This table covers 9 crystals that contain bromine. Its columns give the Debye temperature and Young's modulus, computed with PET-OMAD-S+D3(BJ) using UPET. The mean atomic mass is given by the composition. The calculations do not produce it.

```
crystal         structure  elastic Debye temperature (K)  Young's modulus (GPa)  mean atomic mass (u)
Cs4Pb4BrCl11           Pm                          146.0                   24.3                    92
Cu4BrCl3            P-43m                          167.8                   24.4                    55
CuBr          zinc blende                          152.4                   25.0                    72
Cu4Br3Cl            P-43m                          165.2                   27.5                    66
SrCaAsBr           P4/mmm                          267.4                   63.2                    71
Cu2BrCl             P-4m2                          170.4                   27.2                    61
Sr2Ca2AsPBr2       I4/mmm                          292.1                   71.0                    65
LiBr             wurtzite                          147.4                   13.6                    43
LiBr            rock salt                          298.4                   54.0                    43
```

In the table, Sr2Ca2AsPBr2 has the highest Young's modulus. That value is 71.0 GPa. At the other end sits LiBr (wurtzite), with 13.6 GPa. The Young's modulus and the Debye temperature tend to move together. A higher Young's modulus usually comes with a higher Debye temperature. There can be exceptions.

Compare Cs4Pb4BrCl11 with LiBr (wurtzite). The Young's modulus is 24.3 GPa for Cs4Pb4BrCl11 and 13.6 GPa for LiBr (wurtzite). The Debye temperature is 146.0 K for Cs4Pb4BrCl11 and 147.4 K for LiBr (wurtzite). So here the trend breaks, since the Debye temperature of Cs4Pb4BrCl11 is lower. Now split the table. 4 crystals contain chlorine. Their mean Young's modulus is 25.9 GPa. The others average 45.4 GPa.